In this round I calculated lattice parameter a, minimum optical phonon frequency and maximum zone-centre phonon frequency without LO shift for 9 crystals of space group P4mm using CP2K with LDA, and I list the values here.

| crystal | a (Å) | min. optical phonon at Γ (cm⁻¹) | max. phonon at Γ, no LO shift (cm⁻¹) |
|---|---|---|---|
| ZrTiGe2O6 | 3.82 | -183 | 898.6 |
| ZrTiSn2O6 | 3.91 | -78 | 845.0 |
| AlCuO2 | 3.57 | -340 | 844.9 |
| MgGeO3 | 3.44 | -62 | 758.4 |
| Al2TlPC | 3.77 | 70 | 628.8 |
| KTi2PC | 3.99 | 90 | 612.0 |
| CuSnO2 | 3.78 | 152 | 564.6 |
| ZnSnO2 | 3.81 | 151 | 547.9 |
| CuPbO2 | 3.82 | 134 | 547.0 |

CuSnO2 comes out with the highest minimum optical phonon frequency in the table, 152 cm⁻¹, while the lowest minimum optical phonon frequency, -340 cm⁻¹, belongs to AlCuO2. Broadly, a crystal with a higher maximum zone-centre phonon frequency without LO shift has a lower minimum optical phonon frequency in these results.

I note an exception in CuSnO2 compared with CuPbO2: its maximum zone-centre phonon frequency without LO shift is higher (564.6 cm⁻¹ versus 547.0 cm⁻¹), while its minimum optical phonon frequency is higher (152 cm⁻¹ versus 134 cm⁻¹). ZrTiSn2O6 and AlCuO2 have nearly the same maximum zone-centre phonon frequency without LO shift (845.0 cm⁻¹ and 844.9 cm⁻¹), yet their minimum optical phonon frequency differs clearly, at -78 cm⁻¹ against -340 cm⁻¹. Where a frequency in the phonon table is negative, it is really an imaginary frequency, and I read it as a sign that the structure is not stable in this form. These results do not establish that all of the crystals can be made. Some of them exist so far only on paper.